## Crystals that contain silicon and their formation energy and density

Below you'll find formation energy and density for 20 crystals that contain silicon. These are calculated values. I used VASP 6.6.1 with PBE. The mean atomic mass is not a result of the runs. It comes from the formula.

```json
[
  {"crystal": "ZnPt6Si", "structure": "P4/mmm", "formation energy (eV/atom)": -0.350, "mean atomic mass (u)": 158.0, "density (g/cm³)": 17.5},
  {"crystal": "NiPt7Si7Ge", "structure": "Pm", "formation energy (eV/atom)": -0.620, "mean atomic mass (u)": 105.8, "density (g/cm³)": 11.6},
  {"crystal": "HfPtSi2", "structure": "Pmc2_1", "formation energy (eV/atom)": -0.557, "mean atomic mass (u)": 107.4, "density (g/cm³)": 10.8},
  {"crystal": "NiAu2PtSi4", "structure": "Pm", "formation energy (eV/atom)": -0.238, "mean atomic mass (u)": 95.0, "density (g/cm³)": 9.5},
  {"crystal": "HfCo2MoSi2", "structure": "Pmn2_1", "formation energy (eV/atom)": -0.694, "mean atomic mass (u)": 74.7, "density (g/cm³)": 9.2},
  {"crystal": "ZrTaSi2", "structure": "Pmc2_1", "formation energy (eV/atom)": -0.656, "mean atomic mass (u)": 82.1, "density (g/cm³)": 8.3},
  {"crystal": "RhSi", "structure": "P2_1/c", "formation energy (eV/atom)": -0.803, "mean atomic mass (u)": 65.5, "density (g/cm³)": 8.1},
  {"crystal": "GdCo2SiGe", "structure": "I4mm", "formation energy (eV/atom)": -0.707, "mean atomic mass (u)": 75.2, "density (g/cm³)": 8.1},
  {"crystal": "ZrHf2MoSi4", "structure": "Pmmm", "formation energy (eV/atom)": -0.354, "mean atomic mass (u)": 82.1, "density (g/cm³)": 8.0},
  {"crystal": "NiIr2Si6", "structure": "Immm", "formation energy (eV/atom)": -0.472, "mean atomic mass (u)": 68.0, "density (g/cm³)": 7.6},
  {"crystal": "MoSi", "structure": "P2_13", "formation energy (eV/atom)": -0.356, "mean atomic mass (u)": 62.0, "density (g/cm³)": 7.1},
  {"crystal": "ZrHfTi2Si2Ge2", "structure": "Pm", "formation energy (eV/atom)": -0.731, "mean atomic mass (u)": 70.9, "density (g/cm³)": 7.0},
  {"crystal": "HfTi3Si4", "structure": "Pmm2", "formation energy (eV/atom)": -0.490, "mean atomic mass (u)": 54.3, "density (g/cm³)": 5.8},
  {"crystal": "NiRuSi4", "structure": "C2/m", "formation energy (eV/atom)": -0.379, "mean atomic mass (u)": 45.4, "density (g/cm³)": 5.4},
  {"crystal": "CoNiSi4", "structure": "P4/nmm", "formation energy (eV/atom)": -0.436, "mean atomic mass (u)": 38.3, "density (g/cm³)": 4.9},
  {"crystal": "TiSiSnC", "structure": "Pmm2", "formation energy (eV/atom)": 0.417, "mean atomic mass (u)": 51.7, "density (g/cm³)": 4.9},
  {"crystal": "LaYAl2Si2", "structure": "Imm2", "formation energy (eV/atom)": -0.649, "mean atomic mass (u)": 56.3, "density (g/cm³)": 4.3},
  {"crystal": "Na2Al2SiPb", "structure": "P4mm", "formation energy (eV/atom)": -0.043, "mean atomic mass (u)": 55.9, "density (g/cm³)": 3.9},
  {"crystal": "Si5Ge", "structure": "P31m", "formation energy (eV/atom)": 0.021, "mean atomic mass (u)": 35.5, "density (g/cm³)": 2.8},
  {"crystal": "SiO2", "structure": "P4_12_12", "formation energy (eV/atom)": -2.810, "mean atomic mass (u)": 20.0, "density (g/cm³)": 2.2}
]
```

Crystals with a higher mean atomic mass mostly have a higher density as well. It's a tendency, not a rule. Compare LaYAl2Si2 with NiRuSi4. LaYAl2Si2 has a higher mean atomic mass (56.3 u against 45.4 u). Its density, though, is lower: 4.3 g/cm³ against 5.4 g/cm³. Volume per atom explains why LaYAl2Si2 is the less dense one. It is 21.619 Å³ for LaYAl2Si2 and 14.027 Å³ for NiRuSi4. This outweighs the heavier atoms of LaYAl2Si2. ZrHf2MoSi4 and HfCo2MoSi2 are another exception. ZrHf2MoSi4 has the higher mean atomic mass, 82.1 u against 74.7 u. Still, its density is lower, 8.0 g/cm³ against 9.2 g/cm³. Each atom in ZrHf2MoSi4 takes up 16.932 Å³, in HfCo2MoSi2 only 13.456 Å³. So ZrHf2MoSi4 is less dense, although its atoms are heavier. For density, ZnPt6Si is at the top with 17.5 g/cm³. SiO2 is at the bottom with 2.2 g/cm³.